### Computed lattice parameter c, elastic constant C13 and mean nearest-neighbour distance for crystals of space group R-3m that contain silicon

The table lists lattice parameter c, elastic constant C13 and mean nearest-neighbour distance for 10 crystals of space group R-3m that contain silicon, all calculated with PBE in VASP.

```
crystal    c (Å)  C13 (GPa)  mean nearest-neighbour distance (Å)
SiGe     19.3800      28.78                                2.392
Zr2Si    15.8188      77.95                                2.629
Si5GeN8  13.6885      80.11                                1.828
Si5PbN8  14.3900      85.91                                1.870
ZnSiN2   15.0920      87.13                                2.003
Hf2Si    15.5026      92.20                                2.604
ZrSi5N8  14.1637     105.11                                1.853
ZrTaSi2  18.2173     117.03                                2.611
TiTaSi2  17.8398     121.90                                2.550
ZrMoSi2  17.8211     125.57                                2.556
```

With 125.57 GPa, ZrMoSi2 has the highest elastic constant C13 in the table, while SiGe has the lowest, 28.78 GPa. Comparing the elastic constant C13 with the mean nearest-neighbour distance row by row gives no clear pattern.